### Overview of films with (010) faces with calculated mean nearest-neighbour distance and surface energy

The table lists the mean nearest-neighbour distance and surface energy of 9 films with (010) faces, calculated with SevenNet-l3i5 in SevenNet 0.13.0.

| crystal | crystal structure | film | mean nearest-neighbour distance (Å) | surface energy (J/m²) |
|---|---|---|---|---|
| NiGe(010) | Pnma | 6.9 Å | 2.34 | 1.224 |
| LiLa2TaO6(010) | P2_1/c | 8.6 Å | 2.04 | 0.912 |
| SnSiO4(010) | Cmmm | 6.5 Å | 1.86 | 0.948 |
| PtSi(010) | Pnma | 3.6 Å | 2.43 | 1.134 |
| WP2(010) | Cmc2_1 | 11.1 Å | 2.28 | 0.783 |
| TiSi(010) | Cmmm | 4.1 Å | 2.64 | 1.291 |
| WMo2(010) | Fmmm | 8.9 Å | 2.69 | 2.833 |
| Ta2AsP(010) | Imm2 | 6.8 Å | 2.50 | 2.062 |
| ZrSiN2F2(010) | Fdd2 | 9.8 Å | 1.75 | 0.853 |

A larger mean nearest-neighbour distance tends to go with a higher surface energy in this table. Counter to this tendency, the surface energy of WP2(010) (0.783 J/m²) is lower than that of SnSiO4(010) (0.948 J/m²), even though the mean nearest-neighbour distance of WP2(010) is larger (2.28 Å vs 1.86 Å).